Crystals of three elements, effective electron mass, formation energy and density from calculation

Table contents: effective electron mass, formation energy and density of 7 crystals of three elements, from PW91 calculations performed with GPAW. Mean atomic mass is determined by the formula and was not computed.

```
crystal  structure  electron mass (mₑ)  formation energy (eV/atom)  mean atomic mass (u)  density (g/cm³)
HfGeO4        Cmmm                0.32                     −2.5039                 52.52              7.7
HfSnO4        Cmmm                0.33                     −2.5888                 60.20              7.9
Na4H3F       Pm-3m                0.48                     −0.8424                 14.25              1.7
HfSiO4        Cmmm                0.52                     −2.8830                 45.10              7.2
NaTaO3         R-3                2.24                     −2.6806                 50.39              6.3
KTaO3          R-3                2.80                     −2.6885                 53.61              5.7
TiSiO4       F-43m                3.89                     −2.9023                 23.32              1.8
```

- The density of HfSnO4, 7.9 g/cm³, is the maximum of the set. The minimum, 1.7 g/cm³, belongs to Na4H3F.
- The data show a general trend of density rising with mean atomic mass.
- For KTaO3 and HfSiO4 the trend does not hold: KTaO3 has the higher mean atomic mass (53.61 u, 45.10 u for HfSiO4), and its density of 5.7 g/cm³ is lower than the 7.2 g/cm³ of HfSiO4.
- Although its atoms are heavier, KTaO3 is less dense than HfSiO4 because each atom takes up more room (15.665 Å³ against 10.453 Å³). Density being the mean atomic mass over the volume per atom, the volume difference outweighs the mass difference.
- Moving down the group, the density grows without interruption (HfSiO4 7.2 g/cm³, HfGeO4 7.7 g/cm³, HfSnO4 7.9 g/cm³).